## Results for elemental crystals: volume per atom, density and Fermi velocity

Here are the volume per atom, density and Fermi velocity I got for 11 elemental crystals. All values were calculated in GPAW with r2SCAN.

| crystal | structure | volume per atom (Å³) | density (g/cm³) | mean Fermi velocity (×10⁵ m/s) |
|---|---|---|---|---|
| Ti | fcc | 17.328 | 4.59 | 3.52 |
| Mn | fcc | 10.515 | 8.68 | 4.36 |
| Pd | bcc | 15.185 | 11.64 | 4.83 |
| Mo | fcc | 15.901 | 10.02 | 5.49 |
| Re | hcp | 14.611 | 21.16 | 5.70 |
| Ru | fcc | 13.627 | 12.32 | 7.06 |
| Si | I4_1/amd | 15.332 | 3.04 | 13.10 |
| Ag | bcc | 17.517 | 10.23 | 14.38 |
| Sb | I4_1/amd | 28.932 | 6.99 | 14.53 |
| Ag | fcc | 17.366 | 10.31 | 14.68 |
| Bi | I4_1/amd | 33.467 | 10.37 | 14.83 |

Of all the crystals in the table, Bi came out with the highest Fermi velocity, 14.83 ×10⁵ m/s, while Ti came out with the lowest Fermi velocity, 3.52 ×10⁵ m/s. Crystals with a larger volume per atom mostly had a higher Fermi velocity as well. Ti and Ru did not fit this. The volume per atom of Ti was larger (17.328 Å³ against 13.627 Å³), but its Fermi velocity was lower, 3.52 ×10⁵ m/s against 7.06 ×10⁵ m/s.